# Crystals that contain oxygen: net spin moment per atom, density of states near the Fermi level and degree of spin polarisation near the Fermi level

Calculations with r2SCAN, performed in VASP 6.6.1, yield the net spin moment per atom, density of states near the Fermi level and degree of spin polarisation near the Fermi level of the 11 crystals that contain oxygen listed below. The crystal structures had previously been relaxed with PBE. The mean atomic mass is determined by the formula alone and requires no calculation.

```json
[
  {"crystal": "Mn6Cu2CO", "structure": "P4/mmm", "mean atomic mass (u)": 48, "net moment per atom (μB)": 2.06, "DOS within 0.2 eV of the Fermi level (states/eV per atom)": 0.315, "degree of spin polarisation (%)": 15.57},
  {"crystal": "Ba2VFeO6", "structure": "P4/mmm", "mean atomic mass (u)": 48, "net moment per atom (μB)": 0.46, "DOS within 0.2 eV of the Fermi level (states/eV per atom)": 0.149, "degree of spin polarisation (%)": 32.39},
  {"crystal": "MgCuO2", "structure": "Cm", "mean atomic mass (u)": 30, "net moment per atom (μB)": 0.25, "DOS within 0.2 eV of the Fermi level (states/eV per atom)": 0.436, "degree of spin polarisation (%)": 99.56},
  {"crystal": "Ba2CaOsO6", "structure": "Fm-3m", "mean atomic mass (u)": 60, "net moment per atom (μB)": 0.20, "DOS within 0.2 eV of the Fermi level (states/eV per atom)": 0.452, "degree of spin polarisation (%)": 99.98},
  {"crystal": "FeRuBi2O6", "structure": "C2/m", "mean atomic mass (u)": 67, "net moment per atom (μB)": 0.59, "DOS within 0.2 eV of the Fermi level (states/eV per atom)": 0.363, "degree of spin polarisation (%)": 84.38},
  {"crystal": "ScNiAu2O4", "structure": "P-3m1", "mean atomic mass (u)": 70, "net moment per atom (μB)": 0.12, "DOS within 0.2 eV of the Fermi level (states/eV per atom)": 0.341, "degree of spin polarisation (%)": 80.99},
  {"crystal": "La2RuBiO6", "structure": "R3", "mean atomic mass (u)": 68, "net moment per atom (μB)": 0.10, "DOS within 0.2 eV of the Fermi level (states/eV per atom)": 0.432, "degree of spin polarisation (%)": 99.99},
  {"crystal": "CdCu2O3", "structure": "P3m1", "mean atomic mass (u)": 48, "net moment per atom (μB)": 0.33, "DOS within 0.2 eV of the Fermi level (states/eV per atom)": 0.549, "degree of spin polarisation (%)": 84.17},
  {"crystal": "FeNi2TeO6", "structure": "R3", "mean atomic mass (u)": 40, "net moment per atom (μB)": 0.81, "DOS within 0.2 eV of the Fermi level (states/eV per atom)": 0.109, "degree of spin polarisation (%)": 76.44},
  {"crystal": "NaNb2FeO6", "structure": "P4/mmm", "mean atomic mass (u)": 36, "net moment per atom (μB)": 0.32, "DOS within 0.2 eV of the Fermi level (states/eV per atom)": 0.361, "degree of spin polarisation (%)": 58.67},
  {"crystal": "SrFe2PbO6", "structure": "P4/mmm", "mean atomic mass (u)": 50, "net moment per atom (μB)": 0.78, "DOS within 0.2 eV of the Fermi level (states/eV per atom)": 0.150, "degree of spin polarisation (%)": 35.03}
]
```

Crystals with a higher degree of spin polarisation near the Fermi level tend to have a higher density of states near the Fermi level as well. Of La2RuBiO6 and CdCu2O3, it is La2RuBiO6 that has the higher degree of spin polarisation near the Fermi level (99.99 %, against 84.17 % for CdCu2O3). Its density of states near the Fermi level, however, is lower: 0.432 states/eV per atom against 0.549 states/eV per atom. The tendency is also violated by FeNi2TeO6 relative to Mn6Cu2CO. With 76.44 %, the degree of spin polarisation near the Fermi level of FeNi2TeO6 is higher than the 15.57 % of Mn6Cu2CO, whereas the density of states near the Fermi level of FeNi2TeO6 is lower, at 0.109 states/eV per atom against 0.315 states/eV per atom. Averaged over the 5 crystals that contain iron, the density of states near the Fermi level is 0.226 states/eV per atom, compared with 0.421 states/eV per atom for the others. The degree of spin polarisation near the Fermi level hardly distinguishes FeRuBi2O6 from CdCu2O3 (84.38 % against 84.17 %). The density of states near the Fermi level, however, is 0.363 states/eV per atom for FeRuBi2O6 and 0.549 states/eV per atom for CdCu2O3.